**Table of distance to the site's neighbours, change in volume per atom and substitution energy for aluminium-doped crystals that contain sulfur**

Below are calculated values of distance to the site's neighbours, change in volume per atom and substitution energy for 9 aluminium-doped crystals that contain sulfur. All calculations used PBE in VASP.

```
crystal     crystal structure                      defect  mean distance to neighbours (Å)  change in volume (%)  substitution energy (eV)
ZnCdSeS                  Pmm2  Al-doped, cell of 32 atoms                            2.386                  -0.1                      0.15
Cd3Se2S                 P-3m1  Al-doped, cell of 24 atoms                            2.680                  -1.3                     -0.60
Mg2Zn2TeS3               Amm2  Al-doped, cell of 32 atoms                            2.409                   1.0                      0.78
Sn2TeS3                  Ima2  Al-doped, cell of 24 atoms                            2.589                  -4.4                     -1.23
Sn2SeS3                  Ima2  Al-doped, cell of 24 atoms                            2.489                  -2.7                     -0.55
MnCr2S4                spinel  Al-doped, cell of 28 atoms                            2.304                  -0.4                     -0.53
Zn5SeS4                   I-4  Al-doped, cell of 30 atoms                            2.311                   1.7                      0.97
Zn2SeS                  P-4m2  Al-doped, cell of 32 atoms                            2.319                   1.6                      0.81
SnPb2S3                P2_1/m  Al-doped, cell of 24 atoms                            2.509                  -2.2                     -0.06
```

The extremes of substitution energy are 0.97 eV for Al-doped Zn5SeS4 and -1.23 eV for Al-doped Sn2TeS3. Crystals with a higher substitution energy mostly have a larger change in volume per atom as well. The tendency does not hold for Al-doped Sn2SeS3 and Al-doped Cd3Se2S. Although Al-doped Sn2SeS3 has the higher substitution energy, -0.55 eV against -0.60 eV, its change in volume per atom of -2.7 % is smaller than the -1.3 % of Al-doped Cd3Se2S. Averaged over the 4 crystals that contain zinc, the substitution energy is 0.68 eV. Over the remaining crystals it is -0.59 eV. Each defect is neutral, and its energy is taken with respect to the pure elements as the source or sink of atoms.